Calculated density of states near the Fermi level, formation energy and mean nearest-neighbour distance for crystals of four elements

Below are 10 crystals of four elements. For each, density of states near the Fermi level, formation energy and mean nearest-neighbour distance were computed with PBEsol in VASP 6.6.1.

```
crystal            DOS within 0.2 eV of the Fermi level (states/eV per atom)  formation energy (eV/atom)  mean nearest-neighbour distance (Å)
ZrVRuSi2 (I-4m2)                                                        0.98                       −0.64                                 2.46
YCu2PS2 (I4/mmm)                                                        0.85                       −0.54                                 2.44
HfTiNb2Si4 (R3m)                                                        0.63                       −0.40                                 2.55
NaScTa2O6 (Fm-3m)                                                       0.53                       −2.57                                 2.14
Zn2Ni2SbAs (P4mm)                                                       0.41                       −0.14                                 2.54
HfTaCrN3 (Imm2)                                                         0.41                       −1.21                                 2.12
HfNb2VC4 (R3m)                                                          0.41                       −0.68                                 2.19
Ag4AuPdSn2 (Pm)                                                         0.31                       −0.15                                 2.86
HfTa2NbN4 (P-6m2)                                                       0.19                       −1.45                                 2.20
Ga2CdSnO6 (P-6m2)                                                       0.11                       −1.27                                 2.02
```

The mean nearest-neighbour distance ranges from 2.02 Å for Ga2CdSnO6 to 2.86 Å for Ag4AuPdSn2. Crystals with a larger mean nearest-neighbour distance tend to have a higher formation energy.

One exception is NaScTa2O6. Its mean nearest-neighbour distance is larger than that of Ga2CdSnO6, 2.14 Å against 2.02 Å. Yet its formation energy is lower, −2.57 eV/atom against −1.27 eV/atom. Compare also HfTa2NbN4 and HfTaCrN3. HfTa2NbN4 has the larger mean nearest-neighbour distance: 2.20 Å, while HfTaCrN3 has 2.12 Å. Its formation energy is nevertheless lower: −1.45 eV/atom, while HfTaCrN3 has −1.21 eV/atom.